**Crystals of four elements: bulk modulus, mean nearest-neighbour distance and Young's modulus**

Listed: bulk modulus, mean nearest-neighbour distance and Young's modulus of 10 crystals of four elements, computed with SevenNet-0 in SevenNet.

```
crystal,bulk modulus (GPa),mean nearest-neighbour distance (Å),Young's modulus (GPa)
Hf6SiSnO16 (C2/m),205,2.01,242
MnNiPtRu (Pmmm),198,2.58,175
NiCu3PtIr (P3m1),182,2.58,142
LuYSc2O6 (P-6m2),155,2.11,175
Si4GeSnC4 (P3m1),146,1.97,160
FeCoNi2Si8 (Cm),144,2.32,52
Si4Ge2SnC3 (R3m),117,2.08,114
Ti3CrCu2S8 (R-3m),90,2.31,84
MgZn2CdSe4 (Cm),50,2.53,48
NaMnFeAs2 (Cmme),44,2.52,36
```

A tendency is seen: as the bulk modulus rises, the Young's modulus mostly rises with it. Against this trend, the Young's modulus of NiCu3PtIr (142 GPa) is lower than that of LuYSc2O6 (175 GPa), even though the bulk modulus of NiCu3PtIr (182 GPa) is higher than that of LuYSc2O6 (155 GPa). At 242 GPa, the Young's modulus of Hf6SiSnO16 is the highest in the table. The lowest is that of NaMnFeAs2, at 36 GPa.